# Calculated elastic constant C33 and transverse speed of sound for crystals that contain nickel

Below are the elastic constant C33 and transverse speed of sound for 11 crystals that contain nickel. All values are my own calculations, done with CHGNet 0.3.0 in the chgnet package.

```
crystal,structure,C33 (GPa),transverse speed of sound (km/s)
MgTi2NiO6,R3,191.6,3.64
Ti2FeNiO6,R3,161.2,3.04
Ba2VNiO6,P4/mmm,136.9,2.87
La2TiNiO6,P4/mmm,261.9,2.84
InNi2AsO6,R3,185.8,2.81
MnNi2O3,P-3m1,153.9,2.81
NiSi,P4/mmm,252.4,2.53
HfNiO3,R-3,172.8,2.53
Hf2FeNiO6,R3,147.7,2.41
La2CdNiO6,R-3,185.0,2.14
Ni3Cu2SbO8,R-3m,173.1,1.74
```

MgTi2NiO6 has the highest transverse speed of sound in the table, 3.64 km/s, and Ni3Cu2SbO8 has the lowest transverse speed of sound, 1.74 km/s. There is no clear tendency linking transverse speed of sound and elastic constant C33 among these entries. The 3 crystals that contain titanium have a mean transverse speed of sound of 3.17 km/s, the others one of 2.48 km/s. Similar transverse speed of sound does not mean similar elastic constant C33 here: La2TiNiO6 (2.84 km/s, 261.9 GPa) and MnNi2O3 (2.81 km/s, 153.9 GPa). I keep in mind that calculations like these say nothing about whether each crystal can be made, and some exist only on paper.